## Outward shift of the neighbours and maximum shift of a host atom computed for silicon vacancies in crystals that contain silicon

Calculations with PET-OMAD-S in UPET gave the outward shift of the neighbours and maximum shift of a host atom of the 12 silicon vacancies in crystals that contain silicon listed here.

<table>
<tr><th>crystal</th><th>crystal structure</th><th>defect</th><th>mean outward shift of neighbours (Å)</th><th>max. shift of a host atom (Å)</th></tr>
<tr><td>Si2Ge</td><td>P3m1</td><td>Si vacancy (site 6 of 8), cell of 35 atoms</td><td>-0.466</td><td>1.277</td></tr>
<tr><td>Si3Ge2O10</td><td>Imm2</td><td>Si vacancy (site 1 of 2), cell of 29 atoms</td><td>-0.323</td><td>0.925</td></tr>
<tr><td>Al8Si3C3</td><td>C2/m</td><td>Si vacancy (8-fold site), cell of 27 atoms</td><td>-0.263</td><td>0.701</td></tr>
<tr><td>Si</td><td>C2/m</td><td>Si vacancy (site 3 of 4), cell of 31 atoms</td><td>-0.429</td><td>0.695</td></tr>
<tr><td>Si3Ge5Sn2</td><td>Imm2</td><td>Si vacancy (site 1 of 2), cell of 29 atoms</td><td>-0.327</td><td>0.509</td></tr>
<tr><td>MoSiC2</td><td>P3m1</td><td>Si vacancy (site 2 of 2), cell of 31 atoms</td><td>0.262</td><td>0.274</td></tr>
<tr><td>Ti3NiSi4</td><td>Pm</td><td>Si vacancy (next to 2 Ni, 2 Si and 5 Ti), cell of 31 atoms</td><td>-0.024</td><td>0.173</td></tr>
<tr><td>TiSiGe</td><td>P2/c</td><td>Si vacancy, cell of 23 atoms</td><td>-0.016</td><td>0.173</td></tr>
<tr><td>W2MoSi6</td><td>C222</td><td>Si vacancy (next to 3 Mo, 5 Si and 2 W), cell of 35 atoms</td><td>-0.041</td><td>0.160</td></tr>
<tr><td>MoSi2</td><td>I4/mmm</td><td>Si vacancy, cell of 26 atoms</td><td>0.011</td><td>0.111</td></tr>
<tr><td>RuSi</td><td>CsCl type</td><td>Si vacancy, cell of 31 atoms</td><td>0.046</td><td>0.088</td></tr>
<tr><td>Ti3TaSi4</td><td>Pmmm</td><td>Si vacancy (site 1 of 2), cell of 31 atoms</td><td>-0.024</td><td>0.072</td></tr>
</table>

The largest maximum shift of a host atom was calculated for the Si vacancy in Si2Ge, at 1.277 Å, and the smallest maximum shift of a host atom for the Si vacancy in Ti3TaSi4, at 0.072 Å. Crystals with a larger maximum shift of a host atom tended to have a smaller outward shift of the neighbours.

An exception was the Si vacancy in MoSiC2: its maximum shift of a host atom of 0.274 Å was larger than the 0.072 Å of the Si vacancy in Ti3TaSi4, yet its outward shift of the neighbours, 0.262 Å, was larger than that of the Si vacancy in Ti3TaSi4, -0.024 Å. The 4 crystals that contain germanium had a mean maximum shift of a host atom of 0.721 Å, the others a mean of 0.284 Å.